# A comparison of distance to the site's neighbours, gap between filled and empty levels and maximum atomic spin moment in point defects in crystals that contain indium

This section looks at 6 point defects in crystals that contain indium. For each of them, the distance to the site's neighbours, gap between filled and empty levels and maximum atomic spin moment were calculated with PBEsol, using VASP.

| crystal | crystal structure | defect | mean distance to neighbours (Å) | gap between filled and empty levels (eV) | max. spin moment of an atom (μB) |
|---|---|---|---|---|---|
| AlIn2Sb3 | Cm | 25% Ti | 2.714 | 0.000 | 0.8 |
| Al3Ga2InN6 | P3m1 | Pb-doped, cell of 36 atoms | 2.291 | 0.000 | 0.2 |
| ScZnInO4 | R3m | N-doped, cell of 28 atoms | 2.056 | 0.000 | 0.5 |
| LiInSi2O6 | C2/c | Sb-doped, cell of 40 atoms | 1.973 | 0.436 | 0.2 |
| Ga3InO6 | Cm | 16.7% N | 1.911 | 0.679 | 0.5 |
| ScInSi2O7 | C2 | 14.3% N | 1.680 | 0.525 | 0.5 |

The distance to the site's neighbours and the gap between filled and empty levels tend to move in opposite directions, so a larger distance to the site's neighbours usually comes with a smaller gap between filled and empty levels. Ga3InO6 with 16.7% N and ScInSi2O7 with 14.3% N go against this tendency. Ga3InO6 with 16.7% N has the larger distance to the site's neighbours of the two (1.911 Å against 1.680 Å), but its gap between filled and empty levels (0.679 eV) is larger than that of ScInSi2O7 with 14.3% N (0.525 eV).